The table below lists 6 films that contain sulfur with their ionisation energy, band gap and electron affinity, all of them calculated with PBE+D3 in GPAW. The geometries used here come from an earlier relaxation with r2SCAN.

| crystal | crystal structure | film | ionisation energy (eV) | band gap (eV) | electron affinity (eV) |
|---|---|---|---|---|---|
| SnS2(001) | Fd-3m | 10.4 Å | 5.970 | 1.0 | 5.01 |
| AlGaS3(001) | C2/m | 6.8 Å | 6.650 | 2.1 | 4.59 |
| CdHgSeS(11-20) | R3m | 8.6 Å | 5.642 | 1.1 | 4.55 |
| AgGaS2(110) | I-42d | 6.1 Å | 5.962 | 2.0 | 3.96 |
| BiSI(010) | Pnma | 4.2 Å | 6.072 | 2.3 | 3.80 |
| KBiS2(10-10) | R-3m | 4.8 Å | 3.760 | 0.5 | 3.30 |

If you run down the column, AlGaS3(001) has the highest ionisation energy at 6.650 eV, and KBiS2(10-10) has the lowest at 3.760 eV. Looking across the table, a higher ionisation energy tends to come with a larger band gap. Compare SnS2(001) with CdHgSeS(11-20). The ionisation energy is higher for SnS2(001) (5.970 eV against 5.642 eV), but the band gap of SnS2(001) is smaller (1.0 eV against 1.1 eV). SnS2(001) and BiSI(010) have nearly the same ionisation energy, 5.970 eV and 6.072 eV, yet their band gaps are clearly apart, at 1.0 eV and 2.3 eV.